### Band gap, density, formation energy and effective hole mass across crystals that contain nitrogen

Each of the 7 crystals that contain nitrogen below appears with its band gap, density, formation energy and effective hole mass. The values come from calculations with PBEsol in VASP. Whether all of these crystals can be made is a question that calculations of this kind do not answer, and some of them exist only on paper.

```
crystal          band gap (eV)  density (g/cm³)  formation energy (eV/atom)  hole mass (mₑ)
AlB3P2N2 (R3m)           0.606            3.120                     -0.5843             0.4
YGaIn4N6 (P3)            0.720            6.460                     -0.3806             2.1
Sc2GaN3 (Immm)           0.761            5.226                     -1.3996             0.4
MgGe2SnN4 (Cm)           0.827            5.364                     -0.2085             0.8
B6PN5 (Cm)               1.043            3.388                     -0.8804             0.3
YAlGa2N4 (C2/m)          1.484            6.045                     -0.8033             0.6
CaGe6N8 (Imm2)           2.923            4.789                     -0.3143             1.5
```

- B6PN5 has the smallest effective hole mass of the set and YGaIn4N6 the largest, with 0.3 mₑ and 2.1 mₑ.
- The formation energy and the effective hole mass mostly rise together in this table.
- MgGe2SnN4 and YGaIn4N6 run against this trend: MgGe2SnN4 has the higher formation energy (-0.2085 eV/atom against -0.3806 eV/atom), yet its effective hole mass is smaller, 0.8 mₑ against 2.1 mₑ.